Computed values of the ionisation energy and band gap are given for 6 films that contain strontium. We used HSE06 within Quantum ESPRESSO 7.5. The crystal structures were relaxed beforehand with r2SCAN.

\begin{tabular}{lrrrr}
\hline
crystal & crystal structure & film & ionisation energy (eV) & band gap (eV) \\
\hline
SrB6(311) & Pm-3m & 3.8 Å & 3.9 & 0.361 \\
SrH2(110) & fluorite & 8.3 Å & 4.0 & 2.607 \\
SrS(001) & rock salt & 9.0 Å & 5.1 & 3.601 \\
Sr3P4(010) & Fdd2 & 8.6 Å & 3.5 & 1.676 \\
Sr2PdO3(010) & Immm & 4.0 Å & 4.3 & 2.111 \\
SrZrO2(11-20) & R3m & 5.5 Å & 2.7 & 0.298 \\
\hline
\end{tabular}

In most cases, the crystals with a larger band gap also have a higher ionisation energy. Compare SrH2(110) with Sr2PdO3(010). The band gap is larger for SrH2(110) (2.607 eV against 2.111 eV). The ionisation energy is lower for SrH2(110) (4.0 eV against 4.3 eV). Among these crystals, the band gap is largest for SrS(001) (3.601 eV). It is smallest for SrZrO2(11-20) (0.298 eV).